## Films that contain zirconium: ionisation energy, minimum direct gap and mean nearest-neighbour distance

Using VASP with PBEsol, the ionisation energy, minimum direct gap and mean nearest-neighbour distance of 10 films that contain zirconium were calculated, and they are listed in the following table.

\begin{tabular}{lrrrrr}
\hline
crystal & crystal structure & film & ionisation energy (eV) & minimum direct gap (eV) & mean nearest-neighbour distance (Å) \\
\hline
ZrO2(100) & P4\_2/nmc & 10.8 Å & 5.795 & 3.442 & 2.0299 \\
ZrHfO4(010) & P2\_1/m & 3.4 Å & 7.246 & 4.264 & 1.9574 \\
ZrSiO4(110) & I4\_1/amd & 9.4 Å & 7.843 & 4.410 & 1.7212 \\
ZrSiSeO3(110) & – & 9 Å, Se at the surface & 5.390 & 1.708 & 1.8243 \\
ZrTiO4(010) & P2\_1/m & 7.2 Å & 7.066 & 3.300 & 1.9054 \\
Zr4As4C(100) & I4/mmm & 4.6 Å & 4.354 & 0.568 & 2.4159 \\
Li2ZrF6(10-10) & P-31m & 17.2 Å & 8.812 & 6.774 & 1.9814 \\
Li2ZrN2(10-11) & P-3m1 & 5.0 Å & 2.788 & 1.695 & 2.0529 \\
SrZrO3(100) & Pnma & 11.6 Å & 5.915 & 3.590 & 2.1108 \\
BaZrS3(001) & Pnma & 6.9 Å & 6.002 & 1.612 & 2.5530 \\
\hline
\end{tabular}

The highest ionisation energy belongs to Li2ZrF6(10-10), at 8.812 eV, while Li2ZrN2(10-11) has the lowest, at 2.788 eV. As a tendency, the ionisation energy increases with the minimum direct gap, so crystals with a larger minimum direct gap mostly show a higher ionisation energy.

The tendency does not hold for ZrO2(100) and BaZrS3(001). Although the minimum direct gap of ZrO2(100) is larger (3.442 eV against 1.612 eV), its ionisation energy is lower (5.795 eV against 6.002 eV). Likewise, SrZrO3(100) has a larger minimum direct gap than ZrTiO4(010) (3.590 eV and 3.300 eV), while its ionisation energy is lower, with 5.915 eV compared with 7.066 eV.